# Calculated band gap, mean nearest-neighbour distance, formation energy and effective hole mass of crystals that contain scandium

In the table I have put together the band gap, mean nearest-neighbour distance, formation energy and effective hole mass of 13 crystals that contain scandium. I calculated every value myself in VASP at the PBE level. Compared with measured band gaps, those from PBE are usually too small.

\begin{tabular}{lrrrrr}
\hline
crystal & structure & band gap (eV) & mean nearest-neighbour distance (Å) & formation energy (eV/atom) & hole mass (mₑ) \\
\hline
LaScB2O6 & R-3 & 4.56 & 1.570 & -3.0721 & 1.88 \\
LuScB2O6 & R-3 & 4.38 & 1.551 & -3.0512 & 1.46 \\
Li2ScAlO4 & P-3m1 & 3.47 & 1.839 & -2.6382 & 1.09 \\
ScTaO4 & P-4m2 & 2.57 & 2.024 & -3.0486 & 1.33 \\
ScTaSn2O6 & Amm2 & 2.34 & 2.010 & -2.3388 & 0.60 \\
ScTiTaO6 & P4\_2nm & 2.29 & 1.991 & -3.1284 & 2.36 \\
ScAuO2 & R-3m & 1.84 & 2.079 & -2.2310 & 0.41 \\
Sc2Ag2TeSe3 & Fmm2 & 1.35 & 2.641 & -0.8937 & 0.82 \\
ScIn2N3 & P-3m1 & 1.00 & 2.310 & -0.4157 & 0.42 \\
YScInN3 & C2/m & 0.93 & 2.302 & -1.0703 & 0.49 \\
Y4Sc2GaInN8 & Pm & 0.76 & 2.314 & -1.2405 & 0.58 \\
ScInSe3 & Cm & 0.56 & 2.650 & -1.0393 & 0.44 \\
YSc4GaN6 & P2/c & 0.53 & 2.223 & -1.4973 & 0.47 \\
\hline
\end{tabular}

In general I found that a larger mean nearest-neighbour distance goes together with a higher formation energy, but not in every case. I noticed at least one case that does not fit. With 1.991 Å, the mean nearest-neighbour distance of ScTiTaO6 is larger than the 1.551 Å of LuScB2O6, but the formation energy of ScTiTaO6 is lower, at -3.1284 eV/atom against -3.0512 eV/atom. A further exception in my data is ScInSe3 compared with ScIn2N3. Although the mean nearest-neighbour distance of ScInSe3 is larger (2.650 Å, against 2.310 Å for ScIn2N3), its formation energy is lower, at -1.0393 eV/atom compared with -0.4157 eV/atom. I found the largest mean nearest-neighbour distance for ScInSe3, at 2.650 Å, while the smallest belongs to LuScB2O6, at 1.551 Å.